Formation energy and density of crystals of two elements

Below are the formation energy and density for 13 crystals of two elements. I computed every value with PBEsol in the unnamed code.

```
crystal             formation energy (eV/atom)  density (g/cm³)
ThBi (Imma)                              -0.37             12.4
MoB (I4_1/amd)                           -0.57              8.7
InBi (zinc blende)                        0.05              7.1
RhP2 (P2_1/c)                            -0.47              6.3
Sn7C (P-43m)                              0.39              6.0
AlSb (Cmcm)                               0.00              5.4
ZnSe (wurtzite)                          -0.67              5.4
SnC7 (P-43m)                              1.31              5.3
AlSb (Cm)                                 0.14              5.1
YC2 (I4/mmm)                             -0.23              4.6
CaF2 (Pnma)                              -3.91              3.5
Mg2C3 (C2/m)                              0.20              2.6
SiO2 (C222_1)                            -2.85              2.2
```

Sorting by the formation energy does not bring the density into any recognisable order. I split the table: the 4 crystals that contain carbon average 0.42 eV/atom in formation energy, the remaining ones -0.96 eV/atom. Of all rows, SnC7 shows the highest formation energy, at 1.31 eV/atom. The lowest formation energy belongs to CaF2, at -3.91 eV/atom.